This table covers 12 films with (11-20) faces. Its columns hold the surface energy, work function and mean nearest-neighbour distance, which we obtain from PBE calculations in GPAW.

| crystal | crystal structure | film | surface energy (J/m²) | work function (eV) | mean nearest-neighbour distance (Å) |
|---|---|---|---|---|---|
| Ca2P(11-20) | R-3m | 18.7 Å | 0.6 | 2.944 | 2.7968 |
| Li4Mg2GaAu(11-20) | R3m | 9.2 Å | 0.7 | 3.620 | 2.7426 |
| Li2Ag(11-20) | R3m | 7.4 Å | 0.5 | 2.845 | 2.6844 |
| SrAl2Si2(11-20) | P-3m1 | 6.3 Å | 0.8 | 3.769 | 2.6235 |
| ZrS(11-20) | WC type | 3.5 Å | 1.3 | 4.322 | 2.6008 |
| TaCu(11-20) | WC type | 5.6 Å | 1.9 | 3.743 | 2.5934 |
| TaP(11-20) | WC type | 8.3 Å | 2.5 | 4.176 | 2.4979 |
| TiCu(11-20) | WC type | 8.1 Å | 1.5 | 3.188 | 2.4870 |
| Al4CuRu(11-20) | R-3m | 8.2 Å | 1.3 | 4.399 | 2.4798 |
| As(11-20) | R-3m | 17.1 Å | 0.7 | 4.729 | 2.4769 |
| Al4P2S3(11-20) | P-6m2 | 11.3 Å | 0.6 | 4.870 | 2.2945 |
| TaVC2(11-20) | R-3m | 4.6 Å | 3.3 | 4.145 | 2.0853 |

On the whole, the crystals with the larger mean nearest-neighbour distance have the smaller work function. The tendency fails for SrAl2Si2(11-20) against TiCu(11-20): the mean nearest-neighbour distance of SrAl2Si2(11-20) is larger (2.6235 Å versus 2.4870 Å), and still its work function is larger (3.769 eV versus 3.188 eV).